# Computed electron affinity and ionisation energy for a set of films with (111) faces

This memo collects calculated electron affinity and ionisation energy for 17 films with (111) faces. The calculations were run with r2SCAN in VASP. Before these calculations, the structures were relaxed with PBE.

| crystal | crystal structure | film | electron affinity (eV) | ionisation energy (eV) |
|---|---|---|---|---|
| Si3Br(111) | – | 10 Å, H-capped, Br at the surface | 4.483 | 5.62 |
| Rb2TeCl6(111) | Fm-3m | 12.2 Å | 3.457 | 6.41 |
| Si3F(111) | – | 10 Å, H-capped, F at the surface | 5.816 | 6.96 |
| SrF2(111) | – | 10 Å, F at the surface | 0.989 | 8.07 |
| Si(111) | diamond | 12.6 Å, H-capped | 3.710 | 4.93 |
| Cs2SnI6(111) | Fm-3m | 20.9 Å | 5.355 | 5.98 |
| Si3H(111) | – | 10 Å, H-capped, H at the surface | 3.621 | 4.99 |
| Sr3H2F4(111) | – | 10 Å, H at the surface | 0.949 | 5.85 |
| Rb2SnBr6(111) | Fm-3m | 19.1 Å | 4.893 | 6.71 |
| Ge(111) | diamond | 13.3 Å, H-capped | 4.083 | 4.60 |
| Mg2Pb(111) | antifluorite | 4.0 Å | 3.293 | 3.63 |
| Ca2ClF3(111) | – | 13 Å, Cl at the surface | 2.968 | 8.98 |
| Sr3Cl2F4(111) | – | 10 Å, Cl at the surface | 3.133 | 8.99 |
| Cs2TeCl6(111) | Fm-3m | 12.5 Å | 3.259 | 6.32 |
| Ca2BrF3(111) | – | 13 Å, Br at the surface | 3.194 | 7.91 |
| Sr3H4Br2(111) | – | 10 Å, Br at the surface | 4.642 | 7.02 |
| SrH2(111) | – | 10 Å, H at the surface | 2.377 | 4.38 |

The electron affinity ranges from 0.949 eV for Sr3H2F4(111) to 5.816 eV for Si3F(111). Knowing the electron affinity of a crystal in this table says little about its ionisation energy. Two crystals with nearly equal electron affinity are Mg2Pb(111) (3.293 eV) and Cs2TeCl6(111) (3.259 eV). Their ionisation energy still differs clearly: 3.63 eV for Mg2Pb(111), 6.32 eV for Cs2TeCl6(111). Splitting the table by whether the crystals contain strontium gives 5 crystals with a mean electron affinity of 2.418 eV, and a mean of 4.011 eV for the rest.